The following table holds calculated lattice parameter a and band gap for 18 crystals of space group P4/m that contain oxygen. The calculations used PBEsol and were run in VASP. Unlike the other columns, the mean atomic mass is taken from the formula, not from the calculations.

```
crystal        a (Å)  band gap (eV)  mean atomic mass (u)
Sr4ZrHf3O12    5.717            3.9                 58.46
Sr4Zr3HfO12    5.735            3.8                 49.73
Sr4ZrHf2TiO12  5.661            2.8                 51.93
Sr2HfTiO6      5.600            2.4                 49.76
HfSnPb2O6      5.714            2.3                 80.76
HfTiPb2O6      5.611            2.1                 73.68
Li2WGeO6       5.166            1.7                 36.63
Sr2HfPbO6      5.774            1.6                 65.69
Li2TiWO6       5.255            1.5                 34.16
Li2NbVO6       5.199            0.7                 25.37
Li2WPbO6       5.502            0.2                 50.09
Sr2HfNbO6      5.671            0.0                 54.26
Li2BiAsO6      5.285            0.0                 39.38
Te3SeO12       5.156            0.0                 40.86
Sr2NbWO6       5.643            0.0                 54.80
Sr2ZrNbO6      5.686            0.0                 45.54
Li2NbBiO6      5.475            0.0                 41.18
Sr2NbSnO6      5.720            0.0                 48.29
```

The lattice parameter a ranges from 5.156 Å for Te3SeO12 to 5.774 Å for Sr2HfPbO6. The mean atomic mass and the lattice parameter a mostly rise together: crystals with a higher mean atomic mass usually show a larger lattice parameter a.

The tendency does not hold for HfTiPb2O6 and Sr4Zr3HfO12. Although HfTiPb2O6 has a higher mean atomic mass (73.68 u, compared with 49.73 u), its lattice parameter a is smaller: 5.611 Å against 5.735 Å. Among the crystals, 6 contain lithium. Their lattice parameters a average 5.314 Å, those of the others 5.641 Å.